# Maximum atomic spin moment and mean nearest-neighbour distance of films that contain iron

So what we're looking at is maximum atomic spin moment and mean nearest-neighbour distance for 12 films that contain iron, all calculated with PBEsol in Quantum ESPRESSO.

```json
[
  {"crystal": "FeTe(11-20)", "crystal structure": "NiAs type", "film": "8.0 Å", "max. spin moment of an atom (μB)": 2.09, "mean nearest-neighbour distance (Å)": 2.5277},
  {"crystal": "FePd(11-20)", "crystal structure": "R-3m", "film": "5.3 Å", "max. spin moment of an atom (μB)": 3.02, "mean nearest-neighbour distance (Å)": 2.4863},
  {"crystal": "FeCo2(11-20)", "crystal structure": "P-3m1", "film": "3.7 Å", "max. spin moment of an atom (μB)": 2.86, "mean nearest-neighbour distance (Å)": 2.3190},
  {"crystal": "Li2FeCoO4(010)", "crystal structure": "C2/m", "film": "5.6 Å", "max. spin moment of an atom (μB)": 3.26, "mean nearest-neighbour distance (Å)": 1.9007},
  {"crystal": "FeNi(110)", "crystal structure": "P4/mmm", "film": "7.0 Å", "max. spin moment of an atom (μB)": 2.90, "mean nearest-neighbour distance (Å)": 2.4353},
  {"crystal": "FeCu(11-20)", "crystal structure": "R-3m", "film": "6.2 Å", "max. spin moment of an atom (μB)": 2.83, "mean nearest-neighbour distance (Å)": 2.4210},
  {"crystal": "FePt(11-20)", "crystal structure": "R-3m", "film": "9.4 Å", "max. spin moment of an atom (μB)": 3.05, "mean nearest-neighbour distance (Å)": 2.5693},
  {"crystal": "MnFe3Co(100)", "crystal structure": "–", "film": "11 Å, Mn at the surface", "max. spin moment of an atom (μB)": 3.15, "mean nearest-neighbour distance (Å)": 2.4076},
  {"crystal": "Fe2Ni(110)", "crystal structure": "Cmme", "film": "3.5 Å", "max. spin moment of an atom (μB)": 2.69, "mean nearest-neighbour distance (Å)": 2.2897},
  {"crystal": "MnFe2Ni3(110)", "crystal structure": "Pmmm", "film": "6.1 Å", "max. spin moment of an atom (μB)": 3.44, "mean nearest-neighbour distance (Å)": 2.4310},
  {"crystal": "Fe2CoNi(110)", "crystal structure": "P4/mmm", "film": "8.1 Å", "max. spin moment of an atom (μB)": 2.89, "mean nearest-neighbour distance (Å)": 2.3739},
  {"crystal": "FeCoB2(010)", "crystal structure": "Pmc2_1", "film": "3.9 Å", "max. spin moment of an atom (μB)": 2.26, "mean nearest-neighbour distance (Å)": 1.8589}
]
```

For mean nearest-neighbour distance, the two ends are FePt(11-20) at 2.5693 Å and FeCoB2(010) at 1.8589 Å. Knowing the maximum atomic spin moment of a crystal in this table doesn't really tell you much about its mean nearest-neighbour distance.